# The band gaps of crystals of space group I4_1/amd that contain vanadium

The table below lists the band gaps of 6 crystals of space group I4_1/amd that contain vanadium, as calculated with PBE in CP2K 2026.2. Keep in mind where the structures come from. They were relaxed earlier with PBEsol. The mean atomic mass is listed for reference. It was not computed. It is fixed by the formula.

\begin{tabular}{lrr}
\hline
crystal & band gap (eV) & mean atomic mass (u) \\
\hline
VO2 & 0.000 & 27.6 \\
YVO4 & 2.897 & 34.0 \\
V2N & 0.000 & 38.6 \\
LaVO4 & 3.022 & 42.3 \\
LuVO4 & 2.910 & 48.3 \\
TiV & 0.000 & 49.4 \\
\hline
\end{tabular}

YVO4 and LuVO4 have nearly equal band gap, 2.897 eV and 2.910 eV. Yet for YVO4 the mean atomic mass is 34.0 u, and for LuVO4 it is 48.3 u. Now compare band gap and mean atomic mass. In this table there is no clear relation between them.